**Table of density of states near the Fermi level and distance to the site's neighbours for point defects in crystals that contain nitrogen**

This table contains 11 point defects in crystals that contain nitrogen together with their density of states near the Fermi level and distance to the site's neighbours, each calculated with r2SCAN as implemented in VASP.

| crystal | crystal structure | defect | DOS within 0.4 eV of the Fermi level (states/eV per atom) | mean distance to neighbours (Å) |
|---|---|---|---|---|
| Nb4CN3 | Cmmm | 16.7% B | 0.39 | 2.23 |
| ZrHfN2 | Pmma | 25% W | 0.32 | 2.23 |
| TaWN2 | Pmm2 | 12.5% Sb | 0.32 | 2.38 |
| KN3 | I4/mcm | 4.17% O | 1.42 | 2.25 |
| CaN2 | I4/mmm | 25% C | 0.35 | 1.22 |
| TiN | rock salt | 6.25% Sc | 0.39 | 2.16 |
| TiMoN2 | P3m1 | V-doped, cell of 32 atoms | 0.51 | 2.15 |
| Hf2CN | P2/m | S-doped, cell of 24 atoms | 0.24 | 2.46 |
| NbMoN2 | Imm2 | 25% S | 0.23 | 2.51 |
| Hf3TiN4 | I4/mmm | P-doped, cell of 32 atoms | 0.35 | 2.41 |
| TaWMo2N4 | P-6m2 | Sn-doped, cell of 32 atoms | 0.30 | 2.40 |

- A larger distance to the site's neighbours is mostly accompanied by a lower density of states near the Fermi level in this table.
- Although the distance to the site's neighbours of KN3 with 4.17% O (2.25 Å) is larger than that of CaN2 with 25% C (1.22 Å), the density of states near the Fermi level of KN3 with 4.17% O (1.42 states/eV per atom) is higher than that of CaN2 with 25% C (0.35 states/eV per atom).
- With distance to the site's neighbours values of 2.23 Å and 2.25 Å, ZrHfN2 with 25% W and KN3 with 4.17% O are nearly identical in this respect, yet their density of states near the Fermi level values, 0.32 states/eV per atom and 1.42 states/eV per atom, differ clearly.
- NbMoN2 with 25% S has the largest distance to the site's neighbours of all entries, 2.51 Å, while CaN2 with 25% C has the smallest distance to the site's neighbours, 1.22 Å.